## Calculated longitudinal speed of sound, Poisson's ratio and maximum zone-centre phonon frequency without LO shift of crystals of three elements

This section collects longitudinal speed of sound, Poisson's ratio and maximum zone-centre phonon frequency without LO shift for 12 crystals of three elements. All values are my own PET-OMat-S results from UPET.

```
crystal     structure  longitudinal speed of sound (km/s)  Poisson's ratio  max. phonon at Γ, no LO shift (cm⁻¹)
Mg2HgTe3         Imm2                                3.16            0.353                                242.08
VWSi             I4mm                                5.63            0.328                                352.54
Ge3Pb4C          Amm2                                2.91            0.335                                393.43
Ti3TaSi4         Pmm2                                6.44            0.275                                403.39
TaNbRe2          C2/m                                5.04            0.317                                257.75
Co3Ni2Si10       C2/m                                6.83            0.344                                387.85
In3AsP2         P-4m2                                4.39            0.271                                307.32
YNbN2        P6_3/mmc                                7.70            0.214                                615.56
ZnTl2Br4         P2_1                                1.54            0.309                                206.29
YSc2N3         I4/mmm                                8.55            0.194                                572.79
AlRe2B2          Cmmm                                5.89            0.311                                739.05
TiV3W8          P-4m2                                4.75            0.345                                303.89
```

At the top end of longitudinal speed of sound is YSc2N3 with 8.55 km/s. At the bottom end is ZnTl2Br4 with 1.54 km/s. On the whole, the maximum zone-centre phonon frequency without LO shift rises with the longitudinal speed of sound, though not for every pair. TaNbRe2 and Ge3Pb4C go against this: TaNbRe2 has the higher longitudinal speed of sound of the two (5.04 km/s against 2.91 km/s), yet its maximum zone-centre phonon frequency without LO shift is lower (257.75 cm⁻¹ against 393.43 cm⁻¹).